Table of static permittivity, band gap and refractive index for crystals that contain zinc

The table below lists the static permittivity, band gap and refractive index of 11 crystals that contain zinc. All values were calculated with r2SCAN+D3(BJ)-ATM in the unnamed plane-wave code.

| crystal | structure | static relative permittivity | band gap (eV) | long-wavelength refractive index |
|---|---|---|---|---|
| ZnCl2 | R-3m | 8.63 | 5.0 | 1.829 |
| HfZn2SiO6 | R3 | 24.62 | 4.2 | 2.035 |
| ZnSnO3 | R-3 | 13.48 | 2.2 | 2.060 |
| ZnGeO3 | R3c | 17.68 | 2.5 | 2.067 |
| ZnCd2C3N6 | C2/m | 12.76 | 2.7 | 2.068 |
| MgZn3S4 | P3m1 | 7.87 | 2.9 | 2.229 |
| ZnS | zinc blende | 8.40 | 2.8 | 2.331 |
| MgZn3Se4 | P3m1 | 8.62 | 2.1 | 2.403 |
| ZrZnN2 | P3m1 | 35.06 | 2.5 | 2.816 |
| Zn2SiGeP4 | I-4 | 11.63 | 1.4 | 3.161 |
| TiZnN2 | P3m1 | 165.59 | 1.3 | 3.272 |

Crystals with a higher refractive index mostly have a smaller band gap, though this is a tendency and not a strict rule. ZnS and ZnSnO3 go against this trend. ZnS has the higher refractive index of the two (2.331 against 2.060), yet its band gap (2.8 eV) is larger than that of ZnSnO3 (2.2 eV). With refractive indices of 2.035 and 2.067, HfZn2SiO6 and ZnGeO3 are hardly different in this respect. Their band gaps, 4.2 eV and 2.5 eV, are clearly apart. The band gap ranges from 1.3 eV for TiZnN2 to 5.0 eV for ZnCl2.